## Table of density of states near the Fermi level, net spin moment per atom and degree of spin polarisation near the Fermi level for crystals of space group P4/mmm that contain oxygen

The data set covers 8 crystals of space group P4/mmm that contain oxygen. Their density of states near the Fermi level, net spin moment per atom and degree of spin polarisation near the Fermi level are computed values, from PBEsol calculations run in FLEUR. Before these calculations, all geometries had been optimised using PBE. The mean atomic mass is not a calculated result. It follows directly from the chemical formula.

```
crystal    DOS within 0.2 eV of the Fermi level (states/eV per atom)  net moment per atom (μB)  degree of spin polarisation (%)  mean atomic mass (u)
NaNb2FeO6                                                        0.6                       0.3                             74.3                 36.06
LaYFe2O6                                                         0.5                       0.6                             62.7                 43.55
La2AlCoO6                                                        0.4                       0.1                             73.1                 45.97
NbRuPb2O6                                                        0.3                       0.1                             36.9                 70.44
NbFeSn2O6                                                        0.3                       0.4                             45.3                 48.22
Ba2HfVO6                                                         0.3                       0.1                             99.6                 60.01
Ba2NbFeO6                                                        0.2                       0.4                             49.5                 51.94
Ba2TaFeO6                                                        0.2                       0.4                             55.9                 60.74
```

Of the crystals in the table, 3 contain barium. Their mean density of states near the Fermi level is 0.2 states/eV per atom, whereas the others average 0.4 states/eV per atom. Crystals with a higher density of states near the Fermi level generally have a lower mean atomic mass, although the pattern is not without exceptions. NbRuPb2O6 and Ba2NbFeO6 go against this tendency. The density of states near the Fermi level of NbRuPb2O6 is higher (0.3 states/eV per atom compared with 0.2 states/eV per atom), but its mean atomic mass, at 70.44 u, is higher than the 51.94 u of Ba2NbFeO6.

These calculations do not show whether all of these crystals can be made, and some of them exist only on paper.